Listed are 10 iron-doped crystals with their distance to the site's neighbours and substitution energy, each calculated with PBEsol in GPAW 26.7.0.

```
crystal   crystal structure                                                                defect  mean distance to neighbours (Å)  substitution energy (eV)
YCo2B2               I4/mmm                                            Fe-doped, cell of 25 atoms                           1.9786                     0.274
CoSi2                  R-3m  Fe-doped, −2.25% biaxial strain in the (111) plane, cell of 24 atoms                           2.2882                     0.655
Zr2Rh                I4/mcm                                            Fe-doped, cell of 24 atoms                           2.7200                     1.260
Ga3AlAs4                 Pm                                            Fe-doped, cell of 32 atoms                           2.3937                     1.968
Al2Ru                I4/mmm   Fe-doped, −0.5% biaxial strain in the (001) plane, cell of 27 atoms                           2.7553                     0.898
Cs2PtH6               Fm-3m                                            Fe-doped, cell of 36 atoms                           1.5983                     3.442
Co8Si7Ge                 R3                                            Fe-doped, cell of 32 atoms                           2.5316                     0.301
GaSe                      –                                     Fe-doped, sheet, cell of 36 atoms                           2.3489                     2.200
GeO2               P4_2/mnm                                            Fe-doped, cell of 24 atoms                           1.8805                     1.799
Ti3Al              P6_3/mmc                                            Fe-doped, cell of 24 atoms                           2.7920                     1.615
```

- In this table, the substitution energy and the distance to the site's neighbours show no clear connection.
- Of the crystals listed, Fe-doped Cs2PtH6 has the highest substitution energy, at 3.442 eV, and Fe-doped YCo2B2 the lowest substitution energy, at 0.274 eV.
- The 3 crystals that contain cobalt have a mean substitution energy of 0.410 eV, the others one of 1.883 eV.

Each defect is neutral, and its energy refers to exchange of atoms with the pure elements.